Here are the density of states near the Fermi level and lattice parameter a I calculated for 12 crystals of the CsCl type, using PBEsol+U as implemented in VASP.

<table>
<tr><th>crystal</th><th>DOS within 0.2 eV of the Fermi level (states/eV per atom)</th><th>a (Å)</th></tr>
<tr><td>ThLa</td><td>2.04</td><td>3.997</td></tr>
<tr><td>ThGd</td><td>1.75</td><td>3.955</td></tr>
<tr><td>ThY</td><td>1.55</td><td>3.951</td></tr>
<tr><td>MgSc</td><td>1.24</td><td>3.564</td></tr>
<tr><td>LaAg</td><td>1.08</td><td>3.751</td></tr>
<tr><td>MnAl</td><td>1.02</td><td>2.914</td></tr>
<tr><td>GdAg</td><td>0.96</td><td>3.611</td></tr>
<tr><td>GdCu</td><td>0.87</td><td>3.460</td></tr>
<tr><td>GdCd</td><td>0.70</td><td>3.719</td></tr>
<tr><td>MgCd</td><td>0.34</td><td>3.453</td></tr>
<tr><td>LiAg</td><td>0.30</td><td>3.100</td></tr>
<tr><td>CdAg</td><td>0.25</td><td>3.312</td></tr>
</table>

The density of states near the Fermi level follows the lattice parameter a fairly well, in the sense that crystals whose lattice parameter a is larger mostly have a higher density of states near the Fermi level too. GdCd and MnAl go against the trend. With a lattice parameter a of 3.719 Å, GdCd lies above MnAl at 2.914 Å, while its density of states near the Fermi level is lower, at 0.70 states/eV per atom against 1.02 states/eV per atom. No crystal in the table has a density of states near the Fermi level above that of ThLa, which is 2.04 states/eV per atom, or below that of CdAg, which is 0.25 states/eV per atom. Averaged over the 3 crystals that contain thorium, the density of states near the Fermi level is 1.78 states/eV per atom, compared with 0.75 states/eV per atom for the rest.